## Crystals that contain calcium: density and mean nearest-neighbour distance

For 12 crystals that contain calcium, the density and mean nearest-neighbour distance given below were calculated with PET-MAD-S 1.6 using UPET. Mean atomic mass is fixed by the formula and needs no calculation.

```
crystal               structure  mean atomic mass (u)  density (g/cm³)  mean nearest-neighbour distance (Å)
CaMgC4                     Cmmm                    19             2.04                                1.615
CaCdC2O6                    R-3                    27             3.81                                1.494
CaClF                    P4/nmm                    32             3.05                                2.550
CaMgS2                     Imma                    32             2.61                                2.693
CaZrO3         cubic perovskite                    36             4.30                                2.224
BaCaZr2O6                P4/mmm                    46             5.28                                2.233
CaIn2Si2                   P4mm                    65             3.84                                2.789
CaMgZn2Sn2Se8                C2                    76             4.40                                2.516
CaIn                  CsCl type                    77             4.57                                3.319
Cs2Ca2SbAs                 P4mm                    90             3.74                                3.316
CaTlBr3        cubic perovskite                    97             4.51                                3.047
CaZrGa2Pb2                 Amm2                   114             7.68                                2.888
```

The mean atomic mass broadly follows the density: crystals whose density is higher mostly have a higher mean atomic mass. The tendency does not hold for BaCaZr2O6 and Cs2Ca2SbAs: the density of BaCaZr2O6 is higher (5.28 g/cm³ against 3.74 g/cm³), while its mean atomic mass is lower (46 u against 90 u). More room per atom, 40.1 Å³ in Cs2Ca2SbAs against 14.3 Å³ in BaCaZr2O6, accounts for the lower density of Cs2Ca2SbAs, despite its heavier atoms. The density of CaCdC2O6 (3.81 g/cm³) is close to that of Cs2Ca2SbAs (3.74 g/cm³), while the mean atomic mass is 27 u and 90 u respectively. The calculations do not establish whether all of these crystals can be made, and some of them exist only on paper.